The following table lists 7 crystals of space group Pmm2 together with their transverse speed of sound and lattice parameter a, values that were obtained from PBEsol calculations carried out in the unnamed plane-wave code.

| crystal | transverse speed of sound (km/s) | a (Å) |
|---|---|---|
| Ti3NbSi4 | 4.259 | 2.8708 |
| Ti3MoSi4 | 3.970 | 2.9751 |
| Ti3TaSi4 | 3.892 | 2.8701 |
| TiTaMo2Si4 | 3.493 | 2.9760 |
| Ti3WSi4 | 3.185 | 2.9538 |
| TiTaW2Si4 | 3.019 | 2.9779 |
| In2SbAs | 2.010 | 4.4575 |

The largest lattice parameter a in the table is found for In2SbAs, namely 4.4575 Å, and the smallest for Ti3TaSi4, namely 2.8701 Å. The lattice parameter a and the transverse speed of sound tend to run in opposite directions here: a larger lattice parameter a usually goes together with a lower transverse speed of sound. The comparison between Ti3NbSi4 and Ti3TaSi4 does not fit this picture. The lattice parameter a of Ti3NbSi4 is 2.8708 Å, larger than the 2.8701 Å of Ti3TaSi4, but the transverse speed of sound of Ti3NbSi4 is higher, at 4.259 km/s compared with 3.892 km/s. Ti3MoSi4 and TiTaW2Si4 share almost the same lattice parameter a (2.9751 Å as against 2.9779 Å), and yet the transverse speed of sound of Ti3MoSi4, 3.970 km/s, stands clearly apart from the 3.019 km/s of TiTaW2Si4.